**Results for crystals of three elements: longitudinal speed of sound, minimum optical phonon frequency and transverse speed of sound**

For 16 crystals of three elements, the longitudinal speed of sound, minimum optical phonon frequency and transverse speed of sound were calculated with EAM using LAMMPS 22 Jul 2025, and the results are collected in the table below.

| crystal | structure | longitudinal speed of sound (km/s) | min. optical phonon at Γ (cm⁻¹) | transverse speed of sound (km/s) |
|---|---|---|---|---|
| Al2CoNi | P2_1 | 6.73 | 127.4 | 3.51 |
| Al8CoNi7 | Pmmm | 6.45 | 110.9 | 3.41 |
| MgZr2Ti | P4/mmm | 5.40 | 92.4 | 2.56 |
| Fe3Co2Ni7 | Pmm2 | 5.34 | 106.5 | 2.75 |
| CoNi2Cu3 | Pmmm | 5.02 | 85.4 | 2.73 |
| Fe2CoNi | P-6m2 | 4.98 | 80.7 | 2.33 |
| Co2NiPd | Pmmm | 4.97 | 115.1 | 2.36 |
| Fe2CoNi | Pmmm | 4.91 | 84.3 | 2.35 |
| FeCo2Pd | P-6m2 | 4.90 | 75.2 | 2.30 |
| Al2CoCu2 | R3m | 4.62 | 59.8 | 2.25 |
| CoNi2Pt | Pmmm | 4.58 | 89.7 | 2.15 |
| NiPdPt | P3m1 | 4.48 | 72.4 | 2.04 |
| FeCo5Pt6 | Cmmm | 4.41 | 53.2 | 1.99 |
| CoNiPt | P3m1 | 4.32 | 82.1 | 2.02 |
| NiCu2Ag | P2/m | 3.98 | 35.0 | 1.57 |
| Cu2AgPt | P2 | 3.83 | 54.7 | 1.85 |

Crystals with a higher transverse speed of sound generally have a higher minimum optical phonon frequency as well, although the trend is not without exceptions. Compare Fe2CoNi (P-6m2) with CoNi2Pt: the former has the higher transverse speed of sound, at 2.33 km/s against 2.15 km/s, but its minimum optical phonon frequency of 80.7 cm⁻¹ is lower than the 89.7 cm⁻¹ of CoNi2Pt. Averaged over the 4 crystals that contain copper, the minimum optical phonon frequency is 58.7 cm⁻¹. The remaining crystals average 90.8 cm⁻¹. The minimum optical phonon frequency ranges from 35.0 cm⁻¹ for NiCu2Ag to 127.4 cm⁻¹ for Al2CoNi.